### Calculated values: minimum direct gap, electron affinity and ionisation energy of films with (11-20) faces

For 13 films with (11-20) faces, the table gives the minimum direct gap, electron affinity and ionisation energy as calculated with HSEsol in VASP. Prior to these calculations, the structures were relaxed with PBE.

```
crystal            crystal structure                   film  minimum direct gap (eV)  electron affinity (eV)  ionisation energy (eV)
AlGa2Sb2As(11-20)               P3m1                  6.5 Å                    0.971                   4.609                     5.3
ZnSnAs2(11-20)                  P3m1                  8.4 Å                    1.013                   4.394                     5.4
GeTe(11-20)                      R3m                 10.6 Å                    1.032                   4.271                     5.2
GaInAs2(11-20)                   R3m                  6.3 Å                    1.290                   4.465                     5.4
Al2SbAs(11-20)                  P3m1                  6.3 Å                    1.531                   4.405                     5.6
SiGe(11-20)                    P-3m1       11.9 Å, H-capped                    1.671                   3.368                     4.9
B2SbAs(11-20)                   P3m1                  3.6 Å                    1.831                   4.106                     5.8
B2PN(11-20)                      R3m                  5.8 Å                    2.027                   3.926                     5.9
HgCdSe2(11-20)                  P3m1                  6.6 Å                    2.076                   4.262                     6.3
Al2CS(11-20)                     R3m                  3.5 Å                    2.693                   2.772                     5.5
HgZnTe2(11-20)                  P3m1                  4.5 Å                    2.717                   3.329                     6.0
CuAgCl2(11-20)                  P3m1                  5.9 Å                    3.103                   3.778                     6.9
LaYCu2O4(11-20)                    –  8 Å, Y at the surface                    3.782                   1.830                     5.6
```

The crystals with a larger electron affinity mostly have a smaller minimum direct gap. One exception is HgCdSe2(11-20), whose electron affinity (4.262 eV) is larger than that of SiGe(11-20) (3.368 eV) while its minimum direct gap (2.076 eV) is larger than that of SiGe(11-20) (1.671 eV). GaInAs2(11-20) is a further exception: its electron affinity is larger than that of ZnSnAs2(11-20) (4.465 eV vs. 4.394 eV), yet its minimum direct gap is larger than that of ZnSnAs2(11-20) (1.290 eV vs. 1.013 eV).